**Calculated effective hole mass and minimum direct gap for single layers**

Computed values of the effective hole mass and minimum direct gap are given for 10 single layers. We used PBEsol within FLEUR MaX-R8.1. The crystal structures were relaxed beforehand with PBE.

| crystal | hole mass (mₑ) | minimum direct gap (eV) |
|---|---|---|
| ZnCl2 | 1.078 | 4.40 |
| ZrTiPt2S8 | 0.606 | 0.64 |
| PtTe2 | 0.489 | 1.03 |
| ZrTiPtS6 | 0.426 | 1.18 |
| SnSe2 | 0.357 | 1.05 |
| LaSnSbTe4 | 0.281 | 0.68 |
| YSnSbTe4 | 0.214 | 0.60 |
| ScSnSbTe4 | 0.193 | 0.60 |
| HfSe2 | 0.174 | 1.43 |
| ZrSe2 | 0.172 | 1.09 |

ZnCl2 has the largest effective hole mass in the table, at 1.078 mₑ. ZrSe2 has the smallest, at 0.172 mₑ. In this set, the minimum direct gap does not follow the effective hole mass in any clear way. We separate the 3 crystals that contain antimony from the rest. Their mean effective hole mass is 0.229 mₑ, against 0.472 mₑ for the others.